### Distance to the site's neighbours, maximum atomic spin moment and change in volume per atom in a set of point defects in crystals that contain tin

The table below lists the distance to the site's neighbours, maximum atomic spin moment and change in volume per atom of 12 point defects in crystals that contain tin, all calculated with PBEsol in the unnamed code.

```
crystal,crystal structure,defect,mean distance to neighbours (Å),max. spin moment of an atom (μB),change in volume (%)
SiGeSnN4,Pm,12.5% C,1.9066,0.40,2.743
Al4SnO8,C2/m,"N-doped, cell of 39 atoms",1.9870,0.44,0.576
HfSnO4,Pmma,6.25% N,2.0091,0.64,0.672
Sr4SnO6,R-3c,"Sb-doped, cell of 44 atoms",2.1522,0.16,0.799
Cu2ZnSnS4,I-42m,"Mn-doped, cell of 32 atoms",2.2501,3.18,-2.294
SnS2,Fd-3m,25% Fe,2.2932,1.65,-5.527
Cu2ZnSnSe4,I-4,12.5% Cr,2.3659,2.39,-1.078
SrSnO3,Imma,2.78% P,2.4015,0.44,2.487
Ca2SnO4,Pbam,"P-doped, cell of 28 atoms",2.5924,0.48,5.343
MnPtSn,half-Heusler,25% Ir,2.6210,3.56,-0.430
HfCo2Sn,Heusler,"Ni-doped, cell of 32 atoms",2.6674,1.04,-0.016
Cu3Sn,P6_3/mmc,5.56% Mn,2.6949,3.27,0.575
```

Crystals with a larger maximum atomic spin moment mostly have a smaller change in volume per atom. One case that goes against this is P-doped Ca2SnO4 compared with Sb-doped Sr4SnO6. With a maximum atomic spin moment of 0.48 μB against 0.16 μB, P-doped Ca2SnO4 has the larger maximum atomic spin moment, but its change in volume per atom of 5.343 % is larger than the 0.799 % of Sb-doped Sr4SnO6. Likewise, for MnPtSn with 25% Ir and SnS2 with 25% Fe the maximum atomic spin moment is larger for MnPtSn with 25% Ir (3.56 μB against 1.65 μB), but the change in volume per atom does not go along with it: -0.430 % for MnPtSn with 25% Ir is larger than -5.527 % for SnS2 with 25% Fe.